## Table of band gap, electron affinity and net spin moment per atom for films that contain oxygen

The table lists the band gap, electron affinity and net spin moment per atom of 6 films that contain oxygen, as calculated with PBE in the unnamed plane-wave code.

```
crystal	crystal structure	film	band gap (eV)	electron affinity (eV)	net moment per atom (μB)
MnMoO4(001)	P2/c	9.9 Å	0.9	4.77	0.833
GdScO3(100)	Pnma	11.5 Å	3.0	2.82	1.400
CoCu2O3(100)	Pmmn	3.8 Å	0.2	5.66	0.499
LaErO3(11-20)	P3m1	3.8 Å	0.9	3.15	0.600
MgCoO2(100)	Pmn2_1	4.9 Å	0.4	3.59	0.750
La2NiSnO6(010)	P2_1/c	5.8 Å	0.6	3.84	0.200
```

A tendency can be seen for the band gap to be smaller in crystals whose electron affinity is larger. MnMoO4(001) and MgCoO2(100) go against this. Although the electron affinity of MnMoO4(001) (4.77 eV) is larger than that of MgCoO2(100) (3.59 eV), a larger band gap is obtained for MnMoO4(001): 0.9 eV against 0.4 eV. For CoCu2O3(100), an electron affinity of 5.66 eV is calculated, which is the largest in the table. The smallest electron affinity is that of GdScO3(100), 2.82 eV.